# Maximum atomic spin moment and maximum gap near the Fermi level of point defects in crystals that contain fluorine

The maximum atomic spin moment and maximum gap near the Fermi level given here for 12 point defects in crystals that contain fluorine are results of PBE calculations carried out with CP2K.

| crystal | crystal structure | defect | max. spin moment of an atom (μB) | max. gap near the Fermi level (eV) |
|---|---|---|---|---|
| GaF3 | R-3c | Cd-doped, cell of 32 atoms | 0.1 | 4.02 |
| Cs2RbF3 | Fmmm | Se-doped, −1.2% biaxial strain in the (110) plane, cell of 30 atoms | 0.9 | 3.30 |
| KAuF4 | I4/mcm | F interstitial, cell of 25 atoms | 0.4 | 1.17 |
| YAgF4 | R-3m | Ag vacancy, cell of 23 atoms | 0.2 | 2.94 |
| AlGaF6 | R-3 | F interstitial, cell of 33 atoms | 0.8 | 3.41 |
| CrF3 | R-3c | Cr vacancy, cell of 31 atoms | 3.0 | 0.73 |
| K2TiF6 | P-3m1 | F interstitial, cell of 28 atoms | 0.4 | 3.55 |
| PbF2 | fluorite | Na-doped, cell of 24 atoms | 0.1 | 4.40 |
| AgHF2 | R-3m | S-doped, cell of 32 atoms | 0.4 | 1.32 |
| MnF2 | P4_2/mnm | F vacancy, cell of 23 atoms | 5.1 | 0.91 |
| NaBiF4 | R-3m | S-doped, cell of 24 atoms | 0.9 | 3.20 |
| MgZnF4 | Cmmm | Li-doped, cell of 24 atoms | 0.1 | 5.39 |

Li-doped MgZnF4 has the largest maximum gap near the Fermi level of the table, 5.39 eV, and the Cr vacancy in CrF3 the smallest, 0.73 eV. A tendency is seen for the maximum atomic spin moment to be smaller in crystals whose maximum gap near the Fermi level is larger.

Se-doped Cs2RbF3 does not follow this tendency. Compared with the F interstitial in KAuF4, it has the larger maximum gap near the Fermi level (3.30 eV against 1.17 eV), but the larger maximum atomic spin moment (0.9 μB against 0.4 μB). In addition, the F interstitial in AlGaF6 deviates from the tendency when compared with the Ag vacancy in YAgF4. Its maximum gap near the Fermi level is larger (3.41 eV compared with 2.94 eV), whereas its maximum atomic spin moment is larger than that of the Ag vacancy in YAgF4 (0.8 μB compared with 0.2 μB).